### Defect formation energy, outward shift of the neighbours and maximum shift of a host atom in magnesium vacancies in crystals that contain oxygen

For 9 magnesium vacancies in crystals that contain oxygen, defect formation energy, outward shift of the neighbours and maximum shift of a host atom were calculated with PBEsol, using VASP 6.6.1. The results are collected below.

```
crystal     crystal structure                                      defect  defect formation energy (eV)  mean outward shift of neighbours (Å)  max. shift of a host atom (Å)
MgZnGe2O6                  R3                Mg vacancy, cell of 39 atoms                           9.1                                   0.1                          0.173
MgVCrO4                  Imma                Mg vacancy, cell of 27 atoms                           3.5                                   0.1                          0.089
MgGa2O4                   R3m  Mg vacancy (4-fold site), cell of 27 atoms                           9.1                                   0.1                          0.108
MgTa2O6              P4_2/mnm                Mg vacancy, cell of 35 atoms                           9.1                                   0.1                          0.137
CaMgO4                 P2_1/c                Mg vacancy, cell of 23 atoms                           7.4                                   0.2                          0.289
MgZn2CdO4                P3m1                Mg vacancy, cell of 31 atoms                           8.2                                   0.2                          0.209
Mg2Zn2CdO5                 Cm  Mg vacancy (site 2 of 2), cell of 29 atoms                           8.3                                   0.2                          0.259
Mg3Zn5O8                 P3m1  Mg vacancy (site 2 of 3), cell of 47 atoms                           8.5                                   0.3                          0.577
Mg3Zn4O7                  R3m  Mg vacancy (site 2 of 3), cell of 41 atoms                           8.5                                   0.3                          0.322
```

The largest maximum shift of a host atom belongs to the Mg vacancy in Mg3Zn5O8 with 0.577 Å, the smallest maximum shift of a host atom to the Mg vacancy in MgVCrO4 with 0.089 Å. A larger outward shift of the neighbours tends to come with a larger maximum shift of a host atom. The 5 crystals that contain zinc have a mean maximum shift of a host atom of 0.308 Å, the others one of 0.156 Å.

Each defect is neutral. Its energy assumes that atoms are exchanged with the pure elements.